## Calculated bulk modulus, formation energy, elastic constant C44 and longitudinal speed of sound of crystals that contain yttrium

For 6 crystals that contain yttrium, the bulk modulus, formation energy, elastic constant C44 and longitudinal speed of sound were calculated with PBEsol using Quantum ESPRESSO. The results are given below.

| crystal | structure | bulk modulus (GPa) | formation energy (eV/atom) | C44 (GPa) | longitudinal speed of sound (km/s) |
|---|---|---|---|---|---|
| YScAl2N4 | R3m | 213 | −1.523 | 140.5 | 9.1 |
| Y2ScAlN4 | R-3m | 193 | −1.677 | 120.0 | 8.1 |
| Y2ScGaN4 | R3m | 187 | −1.425 | 85.3 | 7.1 |
| YHSe | P-6m2 | 91 | −1.535 | 72.3 | 5.6 |
| YHg | CsCl type | 74 | −0.614 | 39.2 | 3.4 |
| YPb3 | Cu3Au type | 57 | −0.355 | 23.0 | 2.6 |

At −0.355 eV/atom, the formation energy of YPb3 is the highest in the set. That of Y2ScAlN4, −1.677 eV/atom, is the lowest. As a rule, though with exceptions, the crystals with a higher longitudinal speed of sound have a lower formation energy. YScAl2N4 and Y2ScAlN4 run against this tendency: YScAl2N4 has the higher longitudinal speed of sound (9.1 km/s against 8.1 km/s), yet its formation energy is higher (−1.523 eV/atom against −1.677 eV/atom).